The table lists the defect formation energy, gap between filled and empty levels and maximum shift of a host atom of 9 aluminium vacancies in crystals that contain nitrogen, calculated with r2SCAN in the unnamed plane-wave code.

```
crystal     crystal structure                                       defect  defect formation energy (eV)  gap between filled and empty levels (eV)  max. shift of a host atom (Å)
AlN                  wurtzite                 Al vacancy, cell of 47 atoms                         9.579                                     0.976                           0.19
AlGaIn2N4                  Pm                 Al vacancy, cell of 31 atoms                         9.419                                     0.357                           0.39
AlGa2N3                  Imm2                 Al vacancy, cell of 29 atoms                         9.400                                     0.628                           0.25
ZnAl6SiN8                  Pm   Al vacancy (site 1 of 4), cell of 31 atoms                         9.244                                     0.573                           0.24
Al4GaInN6                  Cm   Al vacancy (site 3 of 4), cell of 23 atoms                         9.234                                     0.283                           0.23
ScAlN2                 P4/mmm                 Al vacancy, cell of 31 atoms                         6.705                                     0.000                           0.25
AlGa3P2N2                  Cm                 Al vacancy, cell of 31 atoms                         4.346                                     0.258                           0.55
Al2Ga4As5N                 Pm   Al vacancy (next to 1 N), cell of 23 atoms                         3.732                                     0.000                           0.73
AlGa2As2N                  Pm  Al vacancy (next to 4 As), cell of 23 atoms                         2.868                                     0.000                           0.53
```

The Al vacancy in AlN (defect formation energy 9.579 eV) and the Al vacancy in AlGaIn2N4 (defect formation energy 9.419 eV) are close in defect formation energy but differ clearly in gap between filled and empty levels, 0.976 eV against 0.357 eV. On the whole, sorting by defect formation energy also sorts by gap between filled and empty levels, with some departures. The Al vacancy in AlGaIn2N4 and the Al vacancy in AlGa2N3 do not fit. The defect formation energy is higher for the Al vacancy in AlGaIn2N4 (9.419 eV against 9.400 eV), while the gap between filled and empty levels of the Al vacancy in AlGaIn2N4 is smaller (0.357 eV against 0.628 eV).